We calculated the density and volume per atom of 9 crystals that contain lanthanum. The method was r2SCAN, and the runs were done in VASP. Keep in mind that the mean atomic mass is not computed. It is fixed by the formula.

| crystal | structure | mean atomic mass (u) | density (g/cm³) | volume per atom (Å³) |
|---|---|---|---|---|
| Cs2LiLaBr6 | Fm-3m | 89.1 | 4.097 | 36.12 |
| NaLaZr2O6 | Imm2 | 44.0 | 5.406 | 13.53 |
| LaNbO4 | P2/c | 49.3 | 5.949 | 13.76 |
| LiLa2FeO6 | R-3 | 43.7 | 6.462 | 11.22 |
| LaZnO2 | P4/mmm | 59.1 | 7.069 | 13.88 |
| La2Cu2Ag | P4/mbm | 102.6 | 7.295 | 23.34 |
| La2MgWO6 | R-3 | 58.2 | 7.760 | 12.45 |
| La5AgPb3 | P6_3/mcm | 158.2 | 8.057 | 32.61 |
| LaNi4Cu | P-6m2 | 72.9 | 8.512 | 14.22 |

Put the volume per atom next to the mean atomic mass. Where the volume per atom is larger, the mean atomic mass is mostly higher as well. Compare Cs2LiLaBr6 with La2Cu2Ag. The volume per atom is 36.12 Å³ for Cs2LiLaBr6 and 23.34 Å³ for La2Cu2Ag. The mean atomic mass is 89.1 u for Cs2LiLaBr6 and 102.6 u for La2Cu2Ag. So here the trend breaks, since the mean atomic mass of Cs2LiLaBr6 is lower. Cs2LiLaBr6 has the largest volume per atom here, 36.12 Å³. LiLa2FeO6 has the smallest, 11.22 Å³. These numbers do not show which crystals can actually be made. A few of them exist only on paper.